**Substitution energy, gap between filled and empty levels and change in volume per atom of rubidium-doped crystals from calculation**

The following table gives calculated values of substitution energy, gap between filled and empty levels and change in volume per atom for 6 rubidium-doped crystals. The calculations were carried out in VASP at the r2SCAN level.

```
crystal    crystal structure                      defect  substitution energy (eV)  gap between filled and empty levels (eV)  change in volume (%)
K4HgP2                  R-3m  Rb-doped, cell of 28 atoms                     0.071                                     1.279                 0.846
K3NaCr2O8              P-3m1  Rb-doped, cell of 28 atoms                     0.092                                     3.073                 1.536
CsF                rock salt  Rb-doped, cell of 32 atoms                     0.029                                     6.098                -1.048
K2SiF6                 Fm-3m  Rb-doped, cell of 36 atoms                     0.031                                     8.576                 1.994
BaO                NiAs type  Rb-doped, cell of 36 atoms                     3.884                                     0.000                 0.494
KH                 rock salt  Rb-doped, cell of 32 atoms                     0.105                                     3.792                 1.266
```

Within the table, Rb-doped BaO has the highest substitution energy, at 3.884 eV, while Rb-doped CsF has the lowest, at 0.029 eV. The substitution energy and the gap between filled and empty levels broadly move in opposite directions, so that crystals whose substitution energy is higher usually have a smaller gap between filled and empty levels. An exception to the trend appears when Rb-doped KH is compared with Rb-doped K4HgP2. The substitution energy of Rb-doped KH, 0.105 eV, is higher than that of Rb-doped K4HgP2, 0.071 eV, and still its gap between filled and empty levels is larger, 3.792 eV against 1.279 eV.